# A table of maximum shift of a host atom and density of states near the Fermi level for point defects in crystals that contain gallium

Below are the maximum shift of a host atom and density of states near the Fermi level of 17 point defects in crystals that contain gallium, obtained from r2SCAN calculations in the unnamed code.

| crystal | crystal structure | defect | max. shift of a host atom (Å) | DOS within 0.4 eV of the Fermi level (states/eV per atom) |
|---|---|---|---|---|
| GaB6As | C2 | B vacancy (site 3 of 12), cell of 31 atoms | 0.346 | 0.11 |
| AlGaSbP | R3m | Ga vacancy, −2.25% biaxial strain in the (0001) plane, cell of 27 atoms | 0.500 | 0.24 |
| Ga4In2Sb5As | Pm | Ga vacancy (site 2 of 4), cell of 23 atoms | 0.308 | 0.30 |
| AlGa | Pm | Ga vacancy (next to 9 Al and 3 Ga), cell of 31 atoms | 0.170 | 0.34 |
| GaAlSb2 | C2/m | H interstitial, cell of 33 atoms | 0.247 | 0.35 |
| YGa3Pt | I-4m2 | Pt vacancy, cell of 24 atoms | 0.145 | 0.36 |
| LaGa3Cu | I4mm | Ga vacancy (5-fold site), cell of 24 atoms | 0.157 | 0.37 |
| Sr2AlGa3Au4 | P-4m2 | Ga interstitial, cell of 31 atoms | 2.326 | 0.38 |
| Nb2GaC | P6_3/mmc | Ga interstitial, cell of 33 atoms | 0.890 | 0.39 |
| Mg6GaSb | Pmm2 | Mg-on-Sb antisite, cell of 32 atoms | 0.060 | 0.42 |
| Ga3In5Ir4 | P-43m | Ga-on-In antisite (site 3 of 3), cell of 48 atoms | 0.143 | 0.46 |
| GaFe3Ge2 | P6/mmm | B interstitial, cell of 37 atoms | 0.369 | 0.46 |
| TiGa3 | Cu3Au type | Ti-on-Ga antisite, cell of 32 atoms | 0.108 | 0.47 |
| LaMgGa | P-62m | La vacancy, cell of 26 atoms | 0.154 | 0.49 |
| ZrTi2Ga4 | I4/mmm | Ti vacancy, cell of 27 atoms | 0.078 | 0.61 |
| Ga5Fe3Co8 | R-3m | Fe vacancy (site 1 of 2), cell of 47 atoms | 0.025 | 0.62 |
| ThGa | Pnma | Th vacancy (site 2 of 2), cell of 31 atoms | 0.057 | 0.83 |

Ordered by density of states near the Fermi level, the crystals fall roughly into the reverse order of maximum shift of a host atom. Compared with the Pt vacancy in YGa3Pt, the B interstitial in GaFe3Ge2 has a higher density of states near the Fermi level (0.46 states/eV per atom against 0.36 states/eV per atom) but a larger maximum shift of a host atom (0.369 Å against 0.145 Å), contrary to the trend. Crystals that contain aluminium, 4 in number, average 0.811 Å in maximum shift of a host atom, while the remainder average 0.218 Å. At the top of the maximum shift of a host atom scale stands the Ga interstitial in Sr2AlGa3Au4 with 2.326 Å, at the bottom the Fe vacancy in Ga5Fe3Co8 with 0.025 Å.